Volume per atom, band gap and formation energy for a set of crystals of four elements

The entries in the table are the volume per atom, band gap and formation energy of 8 crystals of four elements, computed with r2SCAN in the unnamed code. No calculation enters the mean atomic mass. It follows from the formula of each crystal.

```
crystal	mean atomic mass (u)	volume per atom (Å³)	band gap (eV)	formation energy (eV/atom)
CaZrAl2O6 (R32)	28.13	9.819	4.2	-3.35
SrZrAl2O6 (R32)	32.88	10.217	4.0	-3.29
Sr3Ca3V4O14 (Cmmm)	33.79	11.809	0.0	-3.02
Zr4TiSn3O16 (Pmm2)	42.70	12.298	2.4	-2.94
Na2BiSbO4 (C2)	55.09	15.446	1.5	-1.55
ZrSi3Ge2N8 (Cc)	30.91	12.133	3.5	-0.90
ZnBeTeSe (Ima2)	70.24	22.660	2.0	-0.65
In6Sb3PN2 (Cm)	92.77	26.463	0.0	0.11
```

If the crystals are compared in pairs, the one with the higher mean atomic mass mostly has the smaller band gap. The trend does not hold for ZnBeTeSe and Sr3Ca3V4O14. With 70.24 u, ZnBeTeSe has the higher mean atomic mass (against 33.79 u for Sr3Ca3V4O14), but its band gap is larger: 2.0 eV against 0.0 eV.